**Calculated lattice parameters a across crystals with the rock-salt structure**

We run VASP with r2SCAN on 11 crystals with the rock-salt structure and report their calculated lattice parameters a in the table. Unlike the other columns, the mean atomic mass depends only on the formula.

```
crystal  mean atomic mass (u)  a (Å)
BaTe                    132.5   7.09
BaCu                    100.4   6.62
TiTe                     87.7   5.65
YS                       60.5   5.52
RbCl                     60.5   6.62
ScCu                     54.3   5.35
MnS                      43.5   5.22
NiSi                     43.4   4.70
KCl                      37.3   6.30
NaCl                     29.2   5.59
LiCl                     21.2   5.09
```

The table places BaTe at the top in lattice parameter a, with 7.09 Å, and NiSi at the bottom, with 4.70 Å. Crystals with a higher mean atomic mass mostly have a larger lattice parameter a as well. YS and KCl run against this tendency: YS has the higher mean atomic mass of the two (60.5 u against 37.3 u), yet its lattice parameter a, 5.52 Å, is smaller than that of KCl, 6.30 Å. Going down the group in LiCl 5.09 Å, NaCl 5.59 Å, KCl 6.30 Å, RbCl 6.62 Å, the lattice parameter a increases every time.